For 8 crystals of space group Pm-3m, the table shows minimum direct gap and electronic permittivity. These are results of PBEsol calculations run in VASP 6.6.1.

| crystal | minimum direct gap (eV) | electronic relative permittivity |
|---|---|---|
| Ca3AsF3 | 2.186 | 3.690 |
| YAl3N4 | 1.465 | 6.897 |
| Ca3SbCl3 | 1.648 | 4.769 |
| Ca3AsCl3 | 1.663 | 4.710 |
| Li4Br3Cl | 5.253 | 3.441 |
| Li3ClO | 4.747 | 3.243 |
| Ca3PCl3 | 1.657 | 4.656 |
| Al3InN4 | 3.242 | 6.115 |

- The minimum direct gap ranges from 1.465 eV for YAl3N4 to 5.253 eV for Li4Br3Cl.
- A larger minimum direct gap tends to go with a lower electronic permittivity, though not in every case.
- Al3InN4 and Ca3PCl3 are an exception. The minimum direct gap of Al3InN4, 3.242 eV, exceeds that of Ca3PCl3, 1.657 eV, yet the electronic permittivity of Al3InN4 is higher: 6.115 against 4.656.
- The 4 crystals that contain calcium have a mean minimum direct gap of 1.788 eV. The others average 3.677 eV.